Young's modulus and transverse speed of sound in a set of crystals that contain manganese

This table covers 15 crystals that contain manganese. For each crystal it gives the Young's modulus and transverse speed of sound. The values come from calculations with CHGNet 0.3.0, run in the chgnet package.

```
crystal                structure  Young's modulus (GPa)  transverse speed of sound (km/s)
MnIn2F4                   I4/mmm                  25.01                               1.4
MnCuSb              half-Heusler                  31.91                               1.2
Mn2SeSO8                    Amm2                  49.01                               2.3
Li4Mn3FeAs4O16                Pm                  56.10                               2.3
CsMnF3          cubic perovskite                  58.93                               2.1
Li4MnFe3As4O16                Pm                  59.32                               2.3
MnF2                      rutile                  62.73                               2.5
BaCaMn2O6                 P4/mmm                  66.54                               2.1
MnNiSb              half-Heusler                  68.50                               1.8
MgMnSO                        Cm                  88.02                               3.0
MnCuO2                    P4/mmm                 102.56                               2.5
Ti2MnSnO6                     R3                 107.51                               2.8
Mn3SO6                       R-3                 121.73                               3.1
MnNi2O3                    P-3m1                 123.45                               2.8
Sr2MnSnO6                 P4/mmm                 162.33                               3.3
```

Among these crystals, the transverse speed of sound is highest for Sr2MnSnO6 (3.3 km/s). It is lowest for MnCuSb (1.2 km/s). Where the transverse speed of sound is higher, the Young's modulus is usually higher too.

Mn2SeSO8 and MnNiSb form an exception. Mn2SeSO8 has the higher transverse speed of sound of the two, with 2.3 km/s against 1.8 km/s. Its Young's modulus, however, is lower, with 49.01 GPa against 68.50 GPa. Of the crystals in the table, 10 contain oxygen. For these, the transverse speed of sound averages 2.6 km/s. For the rest, it averages 1.8 km/s.